We calculated the distance to the site's neighbours and maximum gap near the Fermi level of 7 point defects in crystals that contain copper with r2SCAN+SOC, using the unnamed plane-wave code, and the results are collected in the following table.

```
crystal     crystal structure                      defect  mean distance to neighbours (Å)  max. gap near the Fermi level (eV)
GaCuSe2                 I-42d                      25% Cd                           2.6398                               0.227
Cu2ZnSnSe4              I-42m  Ga-doped, cell of 40 atoms                           2.4469                               0.341
GaCuO2                 Pna2_1                      25% Al                           1.7717                               0.393
CuInS2                  I-42d                      10% Ga                           2.3158                               0.412
Cu2HgGeS4              Pmn2_1  Si-doped, cell of 32 atoms                           2.1537                               0.473
CuAg2PSe4                 I-4  Ge-doped, cell of 40 atoms                           2.3817                               0.521
Cu2ZnSnS4                 I-4  Se-doped, cell of 40 atoms                           2.4857                               0.704
```

No clear relation between the distance to the site's neighbours and the maximum gap near the Fermi level is apparent in these data.